## Volume per atom, band gap and effective electron mass across crystals that contain strontium

We calculated the volume per atom, band gap and effective electron mass of 6 crystals that contain strontium with PBEsol, using VASP, and collected the results in the table below.

```
crystal      structure  volume per atom (Å³)  band gap (eV)  electron mass (mₑ)
SrLi4Se2Br2     P4/mmm                 24.99            2.6                 0.7
SrNb2Pb3O9       P-3m1                 15.60            2.6                 0.5
Sr3Hf2O7        I4/mmm                 14.46            3.6                 0.5
BaSr2Hf3O9       P-3m1                 13.92            3.6                 0.5
BaSrPI             R3m                 36.25            1.3                 0.4
SrCd4S5           R-3m                 20.97            0.8                 0.3
```

Crystals that contain oxygen (3 of them) average 3.3 eV in band gap, against 1.6 eV for the remainder. Crystals with a larger volume per atom tend to have a smaller band gap. Compare SrLi4Se2Br2 and SrCd4S5. The volume per atom is 24.99 Å³ for SrLi4Se2Br2 and 20.97 Å³ for SrCd4S5, so SrLi4Se2Br2 has the larger volume per atom. Still, its band gap of 2.6 eV is larger than the 0.8 eV of SrCd4S5.